## Estimated Vickers hardness and elastic constant C44 of crystals of three elements

The calculations used WC in GPAW and cover 10 crystals of three elements. For each, the table gives the estimated Vickers hardness and elastic constant C44.

\begin{tabular}{lrrr}
\hline
crystal & structure & estimated Vickers hardness (GPa) & C44 (GPa) \\
\hline
AlInAs2 & P-4m2 & 4.9 & 42 \\
InAlSb2 & P-4m2 & 3.7 & 32 \\
GaB3P4 & P-43m & 16.3 & 124 \\
Ga5As4P & I-4 & 6.5 & 55 \\
GaAlSb2 & P-4m2 & 4.5 & 38 \\
Al3AsP2 & I-4m2 & 6.6 & 56 \\
Al2SbAs & P-4m2 & 5.1 & 43 \\
Al3As2P & P3m1 & 6.3 & 36 \\
GaBP2 & P-4m2 & 12.1 & 96 \\
Al3P2N & P3m1 & 7.1 & 42 \\
\hline
\end{tabular}

There is a tendency for the elastic constant C44 to be higher where the estimated Vickers hardness is higher. Al3As2P and AlInAs2 run against this tendency. Al3As2P has the higher estimated Vickers hardness of the two (6.3 GPa against 4.9 GPa), yet its elastic constant C44 is lower (36 GPa against 42 GPa).

For the 7 crystals that contain aluminium, the mean elastic constant C44 is 41 GPa. The remaining crystals average 92 GPa. Across the table, the elastic constant C44 spans from 32 GPa for InAlSb2 up to 124 GPa for GaB3P4.